## Crystals of space group P6_422: band gaps

The rows hold 10 crystals of space group P6_422. Their band gaps are calculated values, obtained with r2SCAN in VASP. All crystal structures had been relaxed with PBE before these calculations. The mean atomic mass is not a calculated result. It follows from the formula.

| crystal | mean atomic mass (u) | band gap (eV) |
|---|---|---|
| WPb2 | 199.4 | 0.00 |
| VSi2 | 35.7 | 0.00 |
| HgTe | 164.1 | 0.00 |
| WSi2 | 80.0 | 0.15 |
| CdTe | 120.0 | 0.51 |
| CrSi2 | 36.1 | 0.56 |
| MgTe | 76.0 | 2.35 |
| GeO2 | 34.9 | 3.62 |
| HfO2 | 70.2 | 4.93 |
| SiO2 | 20.0 | 6.14 |

The crystals that contain oxygen, 3 of them, have a mean band gap of 4.90 eV. For those that do not, it is 0.51 eV. Sort the rows by band gap, and the mean atomic mass mostly falls. CdTe breaks the tendency. With 0.51 eV, its band gap is larger than the 0.00 eV of VSi2. Its mean atomic mass of 120.0 u is higher than the 35.7 u of VSi2.